# A table of electron affinity, band gap and ionisation energy for films that contain barium

The table below lists the electron affinity, band gap and ionisation energy of 6 films that contain barium, all calculated with HSEsol in VASP 6.6.1. The geometries used here come from earlier relaxations with PBE.

```json
[
  {"crystal": "BaYbPBr(11-20)", "crystal structure": "R3m", "film": "8.9 Å", "electron affinity (eV)": 2.025, "band gap (eV)": 1.8, "ionisation energy (eV)": 3.854},
  {"crystal": "BaMgAg2O4(001)", "crystal structure": "–", "film": "9 Å, Mg at the surface", "electron affinity (eV)": 4.425, "band gap (eV)": 1.9, "ionisation energy (eV)": 6.316},
  {"crystal": "BaCl2(110)", "crystal structure": "fluorite", "film": "10.3 Å", "electron affinity (eV)": 1.252, "band gap (eV)": 6.0, "ionisation energy (eV)": 7.223},
  {"crystal": "BaSnF6(11-20)", "crystal structure": "R-3", "film": "11.4 Å", "electron affinity (eV)": 3.799, "band gap (eV)": 7.2, "ionisation energy (eV)": 10.992},
  {"crystal": "BaSrH4(101)", "crystal structure": "P4/mmm", "film": "10.6 Å", "electron affinity (eV)": 2.486, "band gap (eV)": 2.2, "ionisation energy (eV)": 4.660},
  {"crystal": "Ba2Sr3O5(001)", "crystal structure": "–", "film": "13 Å, Ba at the surface", "electron affinity (eV)": 1.033, "band gap (eV)": 2.2, "ionisation energy (eV)": 3.207}
]
```

There is a general tendency for the band gap to be larger where the ionisation energy is higher. BaMgAg2O4(001) and Ba2Sr3O5(001) run against this tendency. Although the ionisation energy of BaMgAg2O4(001) is higher, 6.316 eV as against 3.207 eV, its band gap (1.9 eV) is smaller than that of Ba2Sr3O5(001) (2.2 eV). The highest ionisation energy in the table belongs to BaSnF6(11-20), at 10.992 eV, while Ba2Sr3O5(001) has the lowest, at 3.207 eV.